**Crystals of space group Cm, computed band gaps**

This table holds calculated band gaps for 9 crystals of space group Cm. The calculations used HSE06@PBE as implemented in GPAW. The crystal structures were relaxed beforehand with PBEsol. Mean atomic mass: from the formula, not computed.

| crystal | band gap (eV) | mean atomic mass (u) |
|---|---|---|
| B3PN2 | 2.008 | 15 |
| YGa2N3 | 2.351 | 45 |
| Ga4AsP3 | 2.158 | 56 |
| GaIn2P3 | 1.582 | 65 |
| Zn4Be2Te2Se3S | 1.907 | 67 |
| Ga2In4As3P3 | 0.923 | 76 |
| Zn4Te2SeS | 1.260 | 78 |
| CdPbS2 | 1.854 | 96 |
| Cd4HgTe5 | 1.101 | 129 |

Range of the band gap: from 0.923 eV for Ga2In4As3P3 to 2.351 eV for YGa2N3. Where the band gap is larger, the mean atomic mass is usually lower. CdPbS2 runs against this: its band gap is larger than that of Ga2In4As3P3 (1.854 eV against 0.923 eV), yet its mean atomic mass is higher (96 u against 76 u).